Using the unnamed code with PBEsol, the ionisation energy, minimum direct gap and mean nearest-neighbour distance were calculated for 16 films with (001) faces. The table below shows what came out.

```
crystal         crystal structure                    film  ionisation energy (eV)  minimum direct gap (eV)  mean nearest-neighbour distance (Å)
Zn2Sn2SO5(001)                  –  12 Å, S at the surface                   5.975                    0.298                                 2.00
CdO(001)                 P4_2/mnm                   5.4 Å                   5.549                    0.469                                 2.13
Ti3Se2O4(001)                   –  7 Å, Se at the surface                   6.190                    0.622                                 2.03
LaBiO4(001)                  C2/c                   6.2 Å                   5.519                    0.918                                 2.14
Sr2NF(001)                  Fd-3m                  13.2 Å                   2.556                    1.038                                 2.54
PbS(001)                rock salt                  11.8 Å                   4.442                    1.144                                 2.73
Ga2O3(001)                   C2/m                  11.3 Å                   6.827                    1.169                                 1.85
Ge2SnO6(001)                 C2/c                  10.6 Å                   7.226                    1.333                                 1.80
BaTiS4(001)                  C2/c                  13.9 Å                   5.198                    1.338                                 2.31
LiAgF4(001)                P2_1/c                   4.0 Å                   8.204                    1.691                                 1.87
CaS(001)                rock salt                   8.5 Å                   4.837                    2.359                                 2.78
ZnMoO4(001)                  P2/c                   7.3 Å                   7.638                    2.390                                 1.82
WPbO4(001)                 I4_1/a                  11.9 Å                   7.090                    3.112                                 1.91
ThGeO4(001)                I4_1/a                  11.5 Å                   6.786                    3.755                                 1.87
BaMoO4(001)                I4_1/a                   9.5 Å                   6.957                    3.941                                 1.92
ZrSiO4(001)                I4_1/a                  13.1 Å                   7.448                    4.215                                 1.73
```

Comparing any two crystals in the table, the one with the larger mean nearest-neighbour distance will usually have the lower ionisation energy. This is a general pattern rather than a rule without exceptions. LiAgF4(001) does not follow this pattern. Its mean nearest-neighbour distance of 1.87 Å is larger than the 1.80 Å of Ge2SnO6(001), yet its ionisation energy, 8.204 eV, is higher than that of Ge2SnO6(001) (7.226 eV).

The ionisation energy spans a range from 2.556 eV for Sr2NF(001) up to 8.204 eV for LiAgF4(001). These are the lowest and highest values in the table. If we pick out the 11 crystals that contain oxygen, their mean ionisation energy comes to 6.655 eV. The others have a mean ionisation energy of 5.047 eV.